Results for crystals that contain tantalum (volume per atom, formation energy and minimum direct gap)

What follows are calculated volume per atom, formation energy and minimum direct gap for 8 crystals that contain tantalum. I did the calculations in GPAW 26.7.0 at the LDA level.

| crystal | structure | volume per atom (Å³) | formation energy (eV/atom) | minimum direct gap (eV) |
|---|---|---|---|---|
| TaCu3S4 | P-43m | 19.30 | -0.6977 | 2.29 |
| TaCoSi | half-Heusler | 14.14 | -0.7366 | 1.58 |
| ScTaSn2O6 | Fm-3m | 12.76 | -2.5633 | 1.79 |
| TaAlPb2O6 | P4/mmm | 11.82 | -2.5329 | 1.34 |
| LiTaO3 | P4/mbm | 10.97 | -2.9397 | 2.67 |
| Mg2TaAlO6 | P4/mmm | 10.88 | -2.8261 | 2.63 |
| YTaO4 | P-4m2 | 10.86 | -3.4796 | 2.83 |
| ScTaO4 | P-4m2 | 10.05 | -3.4755 | 2.90 |

- There is a loose tendency for crystals with a higher formation energy to have a larger volume per atom too.
- TaAlPb2O6 and ScTaSn2O6 don't fit the trend. Although TaAlPb2O6 has the higher formation energy (-2.5329 eV/atom versus -2.5633 eV/atom), its volume per atom is smaller: 11.82 Å³ against 12.76 Å³.
- The volume per atom ranges from 10.05 Å³ for ScTaO4 up to 19.30 Å³ for TaCu3S4.

The volumes here are from LDA, which usually underestimates them slightly and so overestimates the densities. Calculations of this kind do not tell us whether all of these crystals can actually be made, and some of them exist only on paper.